# Calculated values of band gaps for crystals of three elements

The table lists the band gaps of 10 crystals of three elements, calculated with PBEsol+D3(BJ) in SIESTA. Prior to these calculations, the structures were relaxed with r2SCAN+D3(BJ). The mean atomic mass in the table was obtained from the chemical formula and was not a result of the calculations.

| crystal | band gap (eV) | mean atomic mass (u) |
|---|---|---|
| AlB3N4 (Imm2) | 2.351 | 14 |
| GaInS3 (Cmc2_1) | 1.739 | 56 |
| Ga2SeS (P-3m1) | 1.258 | 63 |
| In2SeS (Cm) | 1.145 | 85 |
| InBi3S6 (R3m) | 0.861 | 93 |
| B2PN (Cmm2) | 0.707 | 17 |
| GaInSe2 (P-6m2) | 0.540 | 86 |
| AlIn7Se8 (Cm) | 0.531 | 91 |
| Ge3As2P (C2/m) | 0.463 | 66 |
| In2TeSe (R3m) | 0.207 | 109 |

With 2.351 eV, AlB3N4 showed the largest band gap of all entries. At the other end, the band gap of In2TeSe was 0.207 eV. Crystals with a higher mean atomic mass generally had a smaller band gap, although the trend was not strict. For InBi3S6 and Ge3As2P, the relation was reversed: InBi3S6 had the higher mean atomic mass (93 u, compared with 66 u), yet its band gap (0.861 eV) was larger than that of Ge3As2P (0.463 eV).